Here we look at 10 crystals of the Cu3Au type that contain gold. Their mean nearest-neighbour distance, minimum optical phonon frequency and maximum zone-centre phonon frequency without LO shift were calculated with PBE in VASP and are given in the table.

| crystal | mean nearest-neighbour distance (Å) | min. optical phonon at Γ (cm⁻¹) | max. phonon at Γ, no LO shift (cm⁻¹) |
|---|---|---|---|
| CdAu3 | 2.9726 | 64.2 | 133 |
| CuAu3 | 2.8603 | 78.0 | 151 |
| Ag3Au | 2.9304 | 92.7 | 154 |
| Au3Pd | 2.8998 | 86.5 | 157 |
| NiAu3 | 2.8415 | 81.8 | 161 |
| Zn3Au | 2.8007 | 70.9 | 166 |
| AuPt3 | 2.8365 | 107.2 | 173 |
| AuPd3 | 2.8248 | 117.1 | 191 |
| Cu3Au | 2.6738 | 113.6 | 204 |
| Ni3Au | 2.6157 | 130.4 | 238 |

Of the crystals in the table, CdAu3 has the largest mean nearest-neighbour distance, at 2.9726 Å, and Ni3Au has the smallest mean nearest-neighbour distance, at 2.6157 Å. As a rule of thumb for this table, the mean nearest-neighbour distance is smaller in crystals whose maximum zone-centre phonon frequency without LO shift is higher. Ag3Au and CuAu3 go against this. Although Ag3Au has the higher maximum zone-centre phonon frequency without LO shift of the two, 154 cm⁻¹ against 151 cm⁻¹, its mean nearest-neighbour distance is larger, 2.9304 Å against 2.8603 Å.